Listed below are 8 crystals that contain cadmium. For each, the c-axis lattice thermal conductivity at 300 K, mean nearest-neighbour distance, formation energy and minimum optical phonon frequency were calculated with PBEsol, using the unnamed code.

```
crystal	structure	c-axis lattice thermal conductivity at 300 K (W/(m K))	mean nearest-neighbour distance (Å)	formation energy (eV/atom)	min. optical phonon at Γ (cm⁻¹)
Cd4HgTe3Se2	R3m	1.3	2.7092	-0.39	17.93
Cd5Te2Se3	R3m	3.6	2.6662	-0.48	20.83
ZnCd4Te3Se2	R3m	3.1	2.6447	-0.45	21.86
Cd3Te2S	P3m1	3.6	2.6639	-0.43	25.07
Zn3CdTe2Se2	P3m1	3.1	2.5355	-0.46	27.28
Cd4Te3Se	P-4m2	4.4	2.7506	-0.42	31.74
CdSnAs2	I-42d	7.9	2.6262	-0.09	40.03
Zn3CdSe4	P-4m2	6.2	2.4675	-0.63	43.81
```

CdSnAs2 has the highest c-axis lattice thermal conductivity at 300 K, with 7.9 W/(m K). Cd4HgTe3Se2 has the lowest, with 1.3 W/(m K). The minimum optical phonon frequency and the c-axis lattice thermal conductivity at 300 K tend to rise together. Where the minimum optical phonon frequency is higher, the c-axis lattice thermal conductivity at 300 K is mostly higher too. Zn3CdTe2Se2 and Cd5Te2Se3 form an exception. The minimum optical phonon frequency of Zn3CdTe2Se2 is 27.28 cm⁻¹, against 20.83 cm⁻¹ for Cd5Te2Se3. The c-axis lattice thermal conductivity at 300 K of Zn3CdTe2Se2 is 3.1 W/(m K), which is lower than the 3.6 W/(m K) of Cd5Te2Se3.